## Formation energy, volume per atom, band gap and density of crystals of space group Pnma: calculated values

The formation energy, volume per atom, band gap and density of 8 crystals of space group Pnma are given below. These values come from calculations with LAK in VASP.

<table>
<tr><th>crystal</th><th>formation energy (eV/atom)</th><th>volume per atom (Å³)</th><th>band gap (eV)</th><th>density (g/cm³)</th></tr>
<tr><td>Li2HClO</td><td>-1.872</td><td>14.53</td><td>5.57</td><td>1.52</td></tr>
<tr><td>CsSrBr3</td><td>-2.436</td><td>38.83</td><td>5.08</td><td>3.94</td></tr>
<tr><td>CsBaBr3</td><td>-2.484</td><td>41.67</td><td>4.90</td><td>4.06</td></tr>
<tr><td>Li2HIO</td><td>-1.638</td><td>19.08</td><td>4.88</td><td>2.75</td></tr>
<tr><td>CsPbBr3</td><td>-1.712</td><td>38.67</td><td>3.39</td><td>4.98</td></tr>
<tr><td>CsSnBr3</td><td>-1.529</td><td>38.10</td><td>2.89</td><td>4.28</td></tr>
<tr><td>NiGe</td><td>-0.153</td><td>13.92</td><td>0.00</td><td>7.83</td></tr>
<tr><td>IrGe</td><td>-0.343</td><td>16.14</td><td>0.00</td><td>13.63</td></tr>
</table>

Look at the column for the formation energy. Its largest entry, -0.153 eV/atom, is that of NiGe. Its smallest entry, -2.484 eV/atom, is that of CsBaBr3. There is a general trend between the formation energy and the band gap. It is not strict, but a higher formation energy mostly means a smaller band gap. An exception to the trend: Li2HClO has a higher formation energy than CsBaBr3 (-1.872 eV/atom against -2.484 eV/atom), but a larger band gap (5.57 eV against 4.90 eV). Some crystals here contain bromine, namely 4 of them. Their formation energy averages -2.040 eV/atom. The rest average -1.002 eV/atom.